## Maximum gap near the Fermi level and maximum atomic spin moment across point defects in crystals that contain fluorine

This table gives maximum gap near the Fermi level and maximum atomic spin moment for 8 point defects in crystals that contain fluorine. Calculations done in the unnamed plane-wave code at the r2SCAN level. Geometry came from an earlier relaxation with PBEsol, not with the method used here.

```
crystal     crystal structure                                     defect  max. gap near the Fermi level (eV)  max. spin moment of an atom (μB)
Li4Co3OF8                  Cm  F vacancy (site 6 of 8), cell of 47 atoms                               0.666                             2.618
Na2AlNiF7                Imma               Al vacancy, cell of 43 atoms                               1.124                             1.151
Fe2TeSO8F2                 C2           O interstitial, cell of 29 atoms                               1.594                             3.918
CsAs4F13                  I-4                  S-doped, cell of 36 atoms                               2.995                             0.311
RbKAl2F8                 Cmmm                 Ge-doped, cell of 24 atoms                               4.159                             0.241
PaNa3F8                I4/mmm                F vacancy, cell of 23 atoms                               5.058                             0.542
RbBF4                    Cmcm  F vacancy (site 2 of 2), cell of 35 atoms                               5.306                             0.134
K2TiF6                  P-3m1                K vacancy, cell of 26 atoms                               5.428                             0.103
```

Where the maximum gap near the Fermi level is larger, the maximum atomic spin moment is mostly smaller. Compare the O interstitial in Fe2TeSO8F2 and the F vacancy in Li4Co3OF8. The O interstitial in Fe2TeSO8F2 has the larger maximum gap near the Fermi level, 1.594 eV against 0.666 eV. But its maximum atomic spin moment is larger, 3.918 μB against 2.618 μB. Maximum gap near the Fermi level runs from 0.666 eV for the F vacancy in Li4Co3OF8 up to 5.428 eV for the K vacancy in K2TiF6.